Calculated entropy at 298 K and elastic constant C44 of crystals that contain niobium

For 14 crystals that contain niobium, VASP 6.6.1 calculations at the PBEsol level give the entropy at 298 K and elastic constant C44 shown below.

```
crystal	structure	entropy at 298 K (J/(K·mol of atoms))	C44 (GPa)
LiNbO3	R-3	19	22
TiTaNb2	Heusler	39	24
KNbS2	P6_3/mmc	26	46
Nb2Mo	I4/mmm	31	47
NbNiRuSi2	I-4m2	26	72
Nb7Au	Im-3m	34	74
NbAlCu2	Heusler	34	75
NbMo2	I4/mmm	28	87
NbGaNi2	Heusler	37	88
NbGaFe2	Heusler	26	132
NbSi2	P6_422	21	139
Nb2AsC	P6_3/mmc	23	184
TaNb2N3	R32	15	242
NbIr3	Cu3Au type	33	270
```

The highest entropy at 298 K belongs to TiTaNb2 (39 J/(K·mol of atoms)), the lowest to TaNb2N3 (15 J/(K·mol of atoms)). Sorting by entropy at 298 K leaves the elastic constant C44 without a clear pattern.